For 9 crystals that contain sulfur, I calculated the minimum direct gaps with HSE06@PBE as implemented in GPAW. The results are collected in the following table. Prior to these calculations, the crystal structures were relaxed with PBEsol. Unlike the other columns, the mean atomic mass was not calculated but obtained from the formula.

<table>
<tr><th>crystal</th><th>structure</th><th>minimum direct gap (eV)</th><th>mean atomic mass (u)</th></tr>
<tr><td>B2CS</td><td>R3m</td><td>4.050</td><td>16</td></tr>
<tr><td>BeS</td><td>rock salt</td><td>5.429</td><td>21</td></tr>
<tr><td>Li3SbS3</td><td>R3c</td><td>3.369</td><td>34</td></tr>
<tr><td>K2S3</td><td>Pnma</td><td>2.325</td><td>35</td></tr>
<tr><td>AlGaS3</td><td>R32</td><td>2.566</td><td>39</td></tr>
<tr><td>Zr2SN2</td><td>P6_3/mmc</td><td>2.825</td><td>49</td></tr>
<tr><td>Zn4TeS3</td><td>P3m1</td><td>1.107</td><td>61</td></tr>
<tr><td>ZnGa2Se2S2</td><td>C2</td><td>2.771</td><td>61</td></tr>
<tr><td>Pb3Se2S</td><td>I4/mmm</td><td>0.538</td><td>135</td></tr>
</table>

Looking at the minimum direct gaps and mean atomic masses together, a larger minimum direct gap is mostly accompanied by a lower mean atomic mass. This does not hold for Zr2SN2 and K2S3. Although the minimum direct gap of Zr2SN2 is larger (2.825 eV compared with 2.325 eV), its mean atomic mass of 49 u is higher than the 35 u of K2S3. I obtain the largest minimum direct gap for BeS, with 5.429 eV, and the smallest for Pb3Se2S, with 0.538 eV.